Below are the minimum direct gaps of 6 crystals that contain lead. They were calculated, not measured. The method was B3PW91, and the program was PySCF. Before these calculations, all structures were relaxed with r2SCAN. Mean atomic masses come from the formulas alone. No calculation was needed for them.

| crystal | minimum direct gap (eV) | mean atomic mass (u) |
|---|---|---|
| PbTe (NiAs type) | 1.0 | 167 |
| PbSe (NiAs type) | 0.3 | 143 |
| PbSe (rock salt) | 1.1 | 143 |
| CsPbI2Br (P4/mmm) | 2.4 | 135 |
| SnPbO3 (cubic perovskite) | 4.1 | 75 |
| PbTiO3 (cubic perovskite) | 3.0 | 61 |

No crystal in the table exceeds the minimum direct gap of SnPbO3, which is 4.1 eV. None falls below that of PbSe (NiAs type), which is 0.3 eV. Crystals with a larger minimum direct gap mostly have a lower mean atomic mass. PbTe and PbSe (NiAs type) go against this tendency. PbTe has the larger minimum direct gap, 1.0 eV against 0.3 eV. Yet its mean atomic mass is higher, 167 u against 143 u.